The following table gathers calculated volume per atom and density for 10 crystals that contain gallium. The calculations were performed in UPET at the PET-MAD-S 1.6 level. The mean atomic mass requires no calculation, being determined by the composition.

| crystal | mean atomic mass (u) | volume per atom (Å³) | density (g/cm³) |
|---|---|---|---|
| GaAl3N4 (R-3m) | 25.8 | 8.5 | 5.0 |
| Al3GaSb2As2 (Cmm2) | 68.0 | 26.0 | 4.3 |
| Hf4AlGa (I422) | 135.1 | 19.9 | 11.3 |
| YScGa2N4 (P-42m) | 41.2 | 13.7 | 5.0 |
| AlGa3O6 (Cm) | 33.2 | 10.3 | 5.4 |
| GaF3 (R-3c) | 31.7 | 11.4 | 4.6 |
| GaAl3N4 (R3m) | 25.8 | 10.7 | 4.0 |
| Ga6BSb7 (R3m) | 91.5 | 27.3 | 5.6 |
| Ga2InAs3 (Pm) | 79.8 | 24.7 | 5.4 |
| Al2GaBN4 (P3m1) | 23.8 | 9.6 | 4.1 |

The extremes of volume per atom are found in Ga6BSb7 (27.3 Å³) and GaAl3N4 (R-3m) (8.5 Å³). A larger volume per atom tends to accompany a higher mean atomic mass in this table. Compare Al3GaSb2As2 with Hf4AlGa. With 26.0 Å³ against 19.9 Å³, Al3GaSb2As2 has a larger volume per atom, yet its mean atomic mass of 68.0 u is lower than the 135.1 u of Hf4AlGa.